**A table of lattice parameter a and band gap for crystals of space group R3m that contain nitrogen**

The following table reports calculated values of the lattice parameter a and band gap for 6 crystals of space group R3m that contain nitrogen, obtained at the mBEEF level in VASP 6.6.1. Do not count the mean atomic mass among the results. You can work it out from the formula.

\begin{tabular}{lrrr}
\hline
crystal & mean atomic mass (u) & a (Å) & band gap (eV) \\
\hline
ScAlIn2N4 & 44.7 & 3.1669 & 2.1 \\
YScIn2N4 & 52.4 & 3.3283 & 1.6 \\
ScGaIn2N4 & 50.0 & 3.2043 & 1.6 \\
Ba2AuN & 121.4 & 4.0647 & 1.1 \\
Ca2AuN & 72.8 & 3.6728 & 0.9 \\
Mg2AuN & 64.9 & 3.1486 & 0.0 \\
\hline
\end{tabular}

- Now compare band gap and mean atomic mass. Crystals with a larger band gap mostly have a lower mean atomic mass. This is a tendency, not a strict rule.
- Not every pair follows the trend. For Ba2AuN the band gap is 1.1 eV and the mean atomic mass is 121.4 u. For Mg2AuN they are 0.0 eV and 64.9 u. So Ba2AuN has the larger band gap, but its mean atomic mass is higher.
- In this table, 3 crystals contain indium. Their mean band gap is 1.8 eV. The remaining crystals average 0.7 eV.